### Crystals that contain selenium: band gaps

Here are 8 crystals that contain selenium with their band gaps. The values come from G0W0@r2SCAN calculations run in VASP. The atomic positions and cells were relaxed with r2SCAN first, and the calculations here were run on those structures. The mean atomic mass column comes straight from the formula, not from the calculations.

| crystal | structure | band gap (eV) | mean atomic mass (u) |
|---|---|---|---|
| Mg2SeS | I-42d | 4.8 | 39.91 |
| AlSe | Pnnm | 2.6 | 52.98 |
| Zn2AlAgSeS3 | Cm | 3.0 | 55.10 |
| Ga2SiSe | I-42d | 1.9 | 61.63 |
| GaSe | Pnnm | 2.3 | 74.35 |
| ZnCd5Se6 | P3m1 | 1.5 | 91.77 |
| CdSe | wurtzite | 1.6 | 95.69 |
| InSe | Pnnm | 1.7 | 96.90 |

Going up in band gap, the mean atomic mass mostly goes down: a larger band gap tends to come with a lower mean atomic mass. It doesn't hold for InSe and ZnCd5Se6. With 1.7 eV against 1.5 eV, InSe has the larger band gap of the two, yet its mean atomic mass (96.90 u) is higher than that of ZnCd5Se6 (91.77 u).